Computed outward shift of the neighbours, defect formation energy and maximum shift of a host atom of point defects in crystals that contain lanthanum

Here 9 point defects in crystals that contain lanthanum appear with their outward shift of the neighbours, defect formation energy and maximum shift of a host atom, each computed with PET-MAD-S 1.6 using UPET.

```
crystal    crystal structure                                                                         defect  mean outward shift of neighbours (Å)  defect formation energy (eV)  max. shift of a host atom (Å)
LaPd2As2              I4/mmm                                            Pd-on-La antisite, cell of 25 atoms                                 0.010                         4.299                           0.18
LaIrGe3                 I4mm                                                   La vacancy, cell of 24 atoms                                -0.036                         4.188                           0.08
LaOs4As12               Im-3                                            Os-on-As antisite, cell of 34 atoms                                -0.098                         2.486                           0.12
LaCuSb2               P4/nmm                              Cu-on-Sb antisite (4-fold site), cell of 32 atoms                                -0.258                         1.957                           0.27
LaSe               rock salt                                                   La vacancy, cell of 31 atoms                                -0.009                         1.948                           0.02
LaB5C                   P4mm                                      B vacancy (1-fold site), cell of 55 atoms                                 0.101                         0.813                           0.26
La2Au5Pd5              P-3m1                                     Au vacancy (8-fold site), cell of 35 atoms                                -0.153                         0.619                           0.31
LaAlRu                  Imma  Al-on-Ru antisite, +2.25% biaxial strain in the (001) plane, cell of 24 atoms                                 0.084                         0.421                           0.28
La3In             Cu3Au type                                                   La vacancy, cell of 31 atoms                                -0.224                         0.337                           0.44
```

The La vacancy in La3In has the largest maximum shift of a host atom in the table, 0.44 Å, and the La vacancy in LaSe the smallest, 0.02 Å. In most pairs of crystals, the one with the higher defect formation energy has the smaller maximum shift of a host atom. The Pd-on-La antisite in LaPd2As2 and the La vacancy in LaSe go against this tendency: the Pd-on-La antisite in LaPd2As2 has the higher defect formation energy (4.299 eV against 1.948 eV), yet its maximum shift of a host atom is larger (0.18 Å against 0.02 Å). The defects are neutral, and their energies refer to atoms exchanged with the pure elements.